Exercise: volume per atom and density for crystals of two elements

We look at 8 crystals of two elements. The table gives their volume per atom and density. The values were calculated in GPAW 26.7.0 with OLYP+D3(BJ).

| crystal | structure | volume per atom (Å³) | density (g/cm³) |
|---|---|---|---|
| MgB2 | P6/mmm | 8.7 | 2.9 |
| SiC | P6_3mc | 9.8 | 3.4 |
| TiO2 | P4_2/mnm | 10.2 | 4.3 |
| CuO | P4/nmm | 10.7 | 6.2 |
| SnS2 | CdI2 type | 20.4 | 5.0 |
| GaAs | wurtzite | 21.9 | 5.5 |
| InAs | wurtzite | 27.0 | 5.8 |
| CdSe | wurtzite | 27.1 | 5.9 |

Of all the crystals, CdSe has the largest volume per atom. It is 27.1 Å³. At the other end stands MgB2, with 8.7 Å³. There is a trend. A higher density tends to go with a larger volume per atom.

The trend fails for CuO and GaAs. Their density values are 6.2 g/cm³ and 5.5 g/cm³. Their volume per atom values are 10.7 Å³ and 21.9 Å³. The volume per atom of CuO is smaller, although its density is higher. Density in g/cm³ is 1.6605 times the mean atomic mass in u, divided by the volume per atom in Å³.